We calculated the substitution energy and distance to the site's neighbours for 9 tellurium-doped crystals with r2SCAN in GPAW. The results are given in the table.

```
crystal  crystal structure                      defect  substitution energy (eV)  mean distance to neighbours (Å)
Ir2P          antifluorite  Te-doped, cell of 24 atoms                     2.978                           2.5355
Al3AsPN               P3m1  Te-doped, cell of 24 atoms                     1.772                           2.6052
AlCuSe2              I-42d  Te-doped, cell of 32 atoms                     0.818                           2.5594
MgHgSe2             P6_3mc  Te-doped, cell of 32 atoms                     0.704                           2.7584
Zn2PBr                P3m1  Te-doped, cell of 36 atoms                     0.656                           2.6140
TiSn3S8               R-3m  Te-doped, cell of 24 atoms                     0.842                           2.8759
SrLiSb                Pnma  Te-doped, cell of 24 atoms                     0.027                           3.3379
CaF2              fluorite  Te-doped, cell of 24 atoms                    10.161                           2.5395
PdSe2                 Pa-3  Te-doped, cell of 24 atoms                     0.020                           2.6378
```

As a rule, though not without exceptions, the crystals with the higher substitution energy were those with the smaller distance to the site's neighbours. One exception was Te-doped TiSn3S8. Its substitution energy of 0.842 eV was higher than the 0.656 eV of Te-doped Zn2PBr, but its distance to the site's neighbours of 2.8759 Å was larger than the 2.6140 Å of Te-doped Zn2PBr. At one end of the range stood Te-doped SrLiSb, with a distance to the site's neighbours of 3.3379 Å, the largest distance to the site's neighbours in the table. At the other end stood Te-doped Ir2P, with 2.5355 Å. The defects were neutral, and their energies were for atoms exchanged with the pure elements.